# Calculated Debye temperature, Young's modulus, elastic constant C11 and minimum optical phonon frequency of crystals that contain nitrogen

The table below gives the Debye temperature, Young's modulus, elastic constant C11 and minimum optical phonon frequency of 8 crystals that contain nitrogen, all calculated with PET-OMat-S in UPET 0.3.1.

```
crystal            elastic Debye temperature (K)  Young's modulus (GPa)  C11 (GPa)  min. optical phonon at Γ (cm⁻¹)
AlGa6As4N3 (R3m)                             347                  99.74        121                            35.81
CdSnN2 (P-4m2)                               364                 133.64        206                            97.80
NbCrRu4N6 (P-3m1)                            442                 196.00        445                          -206.74
GaCo3N (Pm-3m)                               486                 219.40        339                           120.49
ZrHfVN3 (P3m1)                               565                 332.15        384                           115.14
ZnSiN2 (R3m)                                 661                 229.82        304                           175.49
ZrVN2 (P4/mmm)                               680                 341.55        411                           143.55
Al4PN3 (P3m1)                                736                 201.48        239                           120.92
```

- Of all the crystals here, ZnSiN2 has the highest minimum optical phonon frequency (175.49 cm⁻¹) and NbCrRu4N6 the lowest (-206.74 cm⁻¹).
- Broadly, the higher the minimum optical phonon frequency, the higher the Debye temperature, though the rule is not strict.
- There are exceptions, such as ZnSiN2 compared with Al4PN3. The minimum optical phonon frequency is higher for ZnSiN2, at 175.49 cm⁻¹ rather than 120.92 cm⁻¹, and yet the Debye temperature is lower, at 661 K rather than 736 K.
- Compare GaCo3N and Al4PN3: nearly equal in minimum optical phonon frequency (120.49 cm⁻¹, 120.92 cm⁻¹), yet clearly apart in Debye temperature (486 K, 736 K).

The negative entries in the phonon table are imaginary frequencies written as negative numbers. Wherever one appears, the structure isn't stable in this form.